Ionisation energy, electron affinity and band gap of films that contain chlorine

This table shows the ionisation energy, electron affinity and band gap of 16 films that contain chlorine. None of the values is measured: all were calculated in VASP 6.6.1 with PBE. The crystal structures were relaxed beforehand with PBEsol, a different method from the one used for these values.

```json
[
  {"crystal": "RbGeCl3(100)", "crystal structure": "P2_1/m", "film": "21.9 Å", "ionisation energy (eV)": 5.78, "electron affinity (eV)": 2.1, "band gap (eV)": 3.72},
  {"crystal": "Cd4BiPCl2(11-20)", "crystal structure": "–", "film": "9 Å, Bi at the surface", "ionisation energy (eV)": 4.70, "electron affinity (eV)": 4.0, "band gap (eV)": 0.72},
  {"crystal": "Bi4PClO4(010)", "crystal structure": "C2/m", "film": "7.7 Å", "ionisation energy (eV)": 4.47, "electron affinity (eV)": 3.4, "band gap (eV)": 1.05},
  {"crystal": "AgCl(10-10)", "crystal structure": "wurtzite", "film": "14.5 Å", "ionisation energy (eV)": 6.36, "electron affinity (eV)": 4.9, "band gap (eV)": 1.50},
  {"crystal": "BaCl2(10-10)", "crystal structure": "P-62m", "film": "13.9 Å", "ionisation energy (eV)": 6.85, "electron affinity (eV)": 2.1, "band gap (eV)": 4.76},
  {"crystal": "Cs2TiCl6(111)", "crystal structure": "Fm-3m", "film": "11.8 Å", "ionisation energy (eV)": 6.61, "electron affinity (eV)": 4.3, "band gap (eV)": 2.35},
  {"crystal": "Li4PCl(11-20)", "crystal structure": "R-3m", "film": "10.5 Å", "ionisation energy (eV)": 4.04, "electron affinity (eV)": 2.8, "band gap (eV)": 1.28},
  {"crystal": "Cd2AsCl(11-20)", "crystal structure": "R3m", "film": "8.8 Å", "ionisation energy (eV)": 5.17, "electron affinity (eV)": 4.3, "band gap (eV)": 0.90},
  {"crystal": "Na3Ag2Cl5(001)", "crystal structure": "–", "film": "14 Å, Ag at the surface", "ionisation energy (eV)": 5.77, "electron affinity (eV)": 4.0, "band gap (eV)": 1.75},
  {"crystal": "TlBiCl4(010)", "crystal structure": "Cmmm", "film": "20.2 Å", "ionisation energy (eV)": 6.51, "electron affinity (eV)": 4.7, "band gap (eV)": 1.77},
  {"crystal": "Cd2PCl(11-20)", "crystal structure": "–", "film": "9 Å, P at the surface", "ionisation energy (eV)": 5.31, "electron affinity (eV)": 4.4, "band gap (eV)": 0.95},
  {"crystal": "Hg2P3Cl(001)", "crystal structure": "C2/c", "film": "11.2 Å", "ionisation energy (eV)": 5.10, "electron affinity (eV)": 4.8, "band gap (eV)": 0.34},
  {"crystal": "Cs2HfCl6(111)", "crystal structure": "Fm-3m", "film": "5.9 Å", "ionisation energy (eV)": 6.84, "electron affinity (eV)": 2.5, "band gap (eV)": 4.36},
  {"crystal": "NaLiCl2(110)", "crystal structure": "P4/mmm", "film": "8.1 Å", "ionisation energy (eV)": 6.73, "electron affinity (eV)": 1.4, "band gap (eV)": 5.34},
  {"crystal": "Mg3H2Br2Cl2(100)", "crystal structure": "–", "film": "7 Å, Br at the surface", "ionisation energy (eV)": 7.25, "electron affinity (eV)": 3.0, "band gap (eV)": 4.23},
  {"crystal": "Mg3H2Cl2F2(100)", "crystal structure": "–", "film": "7 Å, F at the surface", "ionisation energy (eV)": 6.69, "electron affinity (eV)": 2.0, "band gap (eV)": 4.71}
]
```

The ionisation energy ranges from 4.04 eV for Li4PCl(11-20) to 7.25 eV for Mg3H2Br2Cl2(100). Crystals with a larger band gap tend to have a higher ionisation energy as well. Li4PCl(11-20) and Cd2AsCl(11-20) are one example that goes against this tendency. Li4PCl(11-20) has the larger band gap (1.28 eV against 0.90 eV), but its ionisation energy is lower: 4.04 eV against 5.17 eV. The same kind of exception appears for NaLiCl2(110) and Mg3H2Br2Cl2(100). Although the band gap of NaLiCl2(110) (5.34 eV) is larger than that of Mg3H2Br2Cl2(100) (4.23 eV), the ionisation energy of NaLiCl2(110) (6.73 eV) is lower than that of Mg3H2Br2Cl2(100) (7.25 eV). The 5 crystals that contain phosphorus have a mean ionisation energy of 4.72 eV, while the others average 6.41 eV.